For 9 crystals of space group I4/m, I calculated the mean nearest-neighbour distance and density with SevenNet-0 in SevenNet, and the results are in the table below. Only the mean atomic mass is not a result of the calculations, since it follows from the formula.

```json
[
  {"crystal": "Zr4HfSe10", "mean atomic mass (u)": 89, "mean nearest-neighbour distance (Å)": 2.8408, "density (g/cm³)": 6.219},
  {"crystal": "Sr2HfPbO6", "mean atomic mass (u)": 66, "mean nearest-neighbour distance (Å)": 2.2005, "density (g/cm³)": 7.475},
  {"crystal": "Sr2ZrHfO6", "mean atomic mass (u)": 54, "mean nearest-neighbour distance (Å)": 2.1985, "density (g/cm³)": 6.348},
  {"crystal": "Sr2TaSbO6", "mean atomic mass (u)": 57, "mean nearest-neighbour distance (Å)": 2.1571, "density (g/cm³)": 6.463},
  {"crystal": "Sr2TiNbO6", "mean atomic mass (u)": 41, "mean nearest-neighbour distance (Å)": 2.1348, "density (g/cm³)": 5.302},
  {"crystal": "Sr2TiPbO6", "mean atomic mass (u)": 53, "mean nearest-neighbour distance (Å)": 2.1275, "density (g/cm³)": 6.400},
  {"crystal": "Sr2CuWO6", "mean atomic mass (u)": 52, "mean nearest-neighbour distance (Å)": 2.0964, "density (g/cm³)": 6.647},
  {"crystal": "La2AlRuO6", "mean atomic mass (u)": 50, "mean nearest-neighbour distance (Å)": 2.0441, "density (g/cm³)": 6.958},
  {"crystal": "TiO2", "mean atomic mass (u)": 27, "mean nearest-neighbour distance (Å)": 1.8650, "density (g/cm³)": 3.629}
]
```

Of all the crystals here, Zr4HfSe10 has the largest mean nearest-neighbour distance (2.8408 Å) and TiO2 the smallest (1.8650 Å). Where the mean nearest-neighbour distance is larger, the mean atomic mass tends to be higher too. Against this, Sr2TiNbO6 has a larger mean nearest-neighbour distance than Sr2CuWO6 (2.1348 Å against 2.0964 Å), while its mean atomic mass is lower: 41 u against 52 u.